# Table of electron affinity and mean nearest-neighbour distance for single layers that contain selenium

This log entry collects the electron affinity and mean nearest-neighbour distance of 14 single layers that contain selenium, calculated at the rev-vdW-DF2 level in CP2K.

| crystal | electron affinity (eV) | mean nearest-neighbour distance (Å) |
|---|---|---|
| Sn2TeSe | 3.657 | 2.887 |
| WMoSe4 | 3.874 | 2.550 |
| CdPSe3 | 4.575 | 2.355 |
| Hf3TiSe8 | 5.384 | 2.627 |
| AlSe | 4.035 | 2.473 |
| MoTeSe | 3.829 | 2.614 |
| HfTiSe2S2 | 5.690 | 2.504 |
| Hf3SeS5 | 5.288 | 2.556 |
| InGeSbSe4 | 5.091 | 2.743 |
| GeBiSbSe4 | 5.037 | 2.785 |
| GaInSe2 | 4.590 | 2.536 |
| Ge2TeSe | 3.643 | 2.677 |
| ZrHfTiSe6 | 5.432 | 2.617 |
| YGeSbSe4 | 4.819 | 2.719 |

For this set, mean nearest-neighbour distance shows no obvious dependence on electron affinity. Range of mean nearest-neighbour distance: from 2.355 Å for CdPSe3 up to 2.887 Å for Sn2TeSe.